### Screening crystals of space group I4/mmm that contain molybdenum by maximum lasting d-shell moment and quasiparticle mass enhancement

The table below lists the maximum lasting d-shell moment and quasiparticle mass enhancement of 11 crystals of space group I4/mmm that contain molybdenum, calculated with PBEsol+DMFT in w2dynamics. The crystal structures used here had been relaxed beforehand with r2SCAN. The DMFT results are for the paramagnetic state at 600 K. The mean atomic mass column needs no calculation, since it is fixed by the formula of each crystal.

```
crystal  max. lasting moment of a d shell (μB)  mean atomic mass (u)  mass enhancement
Pt2Mo                                      0.3                162.04             1.284
TaW5Mo2                                    0.0                161.51             1.022
Ta3Mo2                                     0.1                146.95             1.051
W2Mo3                                      0.0                131.11             1.058
Ta2Mo3                                     0.1                129.95             1.064
VMo2                                       0.1                 80.95             1.153
MoGe2                                      0.0                 80.40             1.069
Ba2MoO4                                    1.0                 62.09             2.210
MoSi2                                      0.0                 50.71             1.053
Sr2MoO4                                    0.9                 47.88             2.048
Al4CuMo                                    0.0                 44.57             1.034
```

At the two ends of the quasiparticle mass enhancement range stand Ba2MoO4, at the top with 2.210, and TaW5Mo2, at the bottom with 1.022. In this set, a larger maximum lasting d-shell moment generally comes with a larger quasiparticle mass enhancement, although the relation is not strict. Ta3Mo2 goes against the trend when set beside MoGe2. Its maximum lasting d-shell moment is larger, 0.1 μB against 0.0 μB, while its quasiparticle mass enhancement is smaller, 1.051 against 1.069.